The table lists the minimum direct gaps of 6 crystals of space group R3 that contain selenium, calculated with GLLB-SC in GPAW 26.7.0. The structures were relaxed beforehand with PBEsol. Mean atomic mass comes from the formula, not from the calculations.

| crystal | mean atomic mass (u) | minimum direct gap (eV) |
|---|---|---|
| Mg6TeSeS4 | 40.05 | 5.14 |
| Al2Se3 | 58.18 | 2.81 |
| Zn6TeSeS4 | 60.59 | 2.63 |
| Cd6TeSeS4 | 84.11 | 1.80 |
| ZrCdAu6Se6 | 132.81 | 1.38 |
| Sc2GaInSe6 | 74.83 | 1.27 |

The mean atomic mass tends to be lower where the minimum direct gap is larger. Compare Cd6TeSeS4 and Sc2GaInSe6: the minimum direct gap is 1.80 eV against 1.27 eV, the mean atomic mass 84.11 u against 74.83 u, so Cd6TeSeS4 combines a larger minimum direct gap with a mean atomic mass that is higher. The minimum direct gap is largest for Mg6TeSeS4 (5.14 eV) and smallest for Sc2GaInSe6 (1.27 eV). The minimum direct gap averages 3.19 eV over the 3 crystals that contain sulfur and 1.82 eV over all others.